### Calculated mean nearest-neighbour distance and density across crystals of space group Pmm2

We compute the mean nearest-neighbour distance and density of 10 crystals of space group Pmm2 with PBE, using CP2K, and collect the results in the table.

| crystal | mean nearest-neighbour distance (Å) | density (g/cm³) |
|---|---|---|
| Ni2Pt2WMo3 | 2.6994 | 14.040 |
| SrHf7 | 3.1248 | 11.462 |
| Ta3Al3Ru2 | 2.6700 | 10.828 |
| TiTaPb2O6 | 2.1468 | 9.401 |
| Nb4Zn2Al6AgSi3 | 2.6477 | 5.622 |
| AlIn3Sb3N | 2.5925 | 5.366 |
| Ti2NbVSi4 | 2.5679 | 4.974 |
| Si4Sn3C | 2.3255 | 4.404 |
| SrCaTi2O6 | 2.0275 | 4.316 |
| ScAlAsP | 2.4767 | 2.974 |

Ni2Pt2WMo3 shows the highest density in the table (14.040 g/cm³), while ScAlAsP shows the lowest (2.974 g/cm³). A higher density tends to go with a larger mean nearest-neighbour distance in this set. An exception is TiTaPb2O6, whose density of 9.401 g/cm³ is higher than that of Ti2NbVSi4 (4.974 g/cm³), while its mean nearest-neighbour distance, 2.1468 Å, is smaller than that of Ti2NbVSi4, 2.5679 Å. The 3 crystals that contain silicon have a mean density of 5.000 g/cm³, the others one of 8.341 g/cm³.